Table contents: minimum direct gaps of 11 crystals that contain nitrogen, from HSE06@PBE calculations performed with GPAW 26.7.0. Crystal structures were relaxed beforehand with LDA. Mean atomic masses are derived from the formulae and do not result from the calculations.

```
crystal      structure  minimum direct gap (eV)  mean atomic mass (u)
Cs2Zn3SN2       P6/mmm                      1.4                 65.25
GaInN2           P-4m2                      1.5                 53.14
Ga2InN3           P3m1                      1.7                 49.38
SiGeSn2N4       Pmc2_1                      1.6                 49.27
HfGe5N8            I-4                      3.0                 46.69
Ge5SnN8            I-4                      3.0                 42.42
SiGeSnN4        P2_1/m                      3.3                 39.35
SiGe5N8            I-4                      4.0                 35.95
Mg2SiGeN4           Pc                      5.2                 25.67
ZrSi5N8             Pm                      4.2                 24.55
AlN        zinc blende                      5.7                 20.49
```

Among the listed crystals, minimum direct gap is largest for AlN (5.7 eV) and smallest for Cs2Zn3SN2 (1.4 eV). Crystals with a larger minimum direct gap tend to have a lower mean atomic mass. For Ga2InN3 and SiGeSn2N4 the trend does not hold: Ga2InN3 has the larger minimum direct gap (1.7 eV, 1.6 eV for SiGeSn2N4), and its mean atomic mass of 49.38 u is higher than the 49.27 u of SiGeSn2N4.